The 6 crystals of space group P-4m2 below are listed with their maximum zone-centre phonon frequency without LO shift, Fermi velocity, minimum optical phonon frequency and volume per atom, computed by LDA in CP2K 2026.2.

```
crystal  max. phonon at Γ, no LO shift (cm⁻¹)  mean Fermi velocity (×10⁵ m/s)  min. optical phonon at Γ (cm⁻¹)  volume per atom (Å³)
Ni2NCl                                    759                            1.53                              153                  12.0
Ni2HN                                    1510                            1.84                              152                   7.8
Ni2BrN                                    620                            2.35                               97                  14.1
MoSiC2                                    728                            3.91                              203                  11.4
MnFeTe2                                   295                            4.09                               89                  20.8
AlSbAs2                                   323                            5.57                               39                  26.8
```

The table shows a broad inverse relation between volume per atom and minimum optical phonon frequency: a larger volume per atom usually accompanies a lower minimum optical phonon frequency. Counter to this, Ni2NCl combines a larger volume per atom than Ni2HN (12.0 Å³ against 7.8 Å³) with a higher minimum optical phonon frequency (153 cm⁻¹ against 152 cm⁻¹).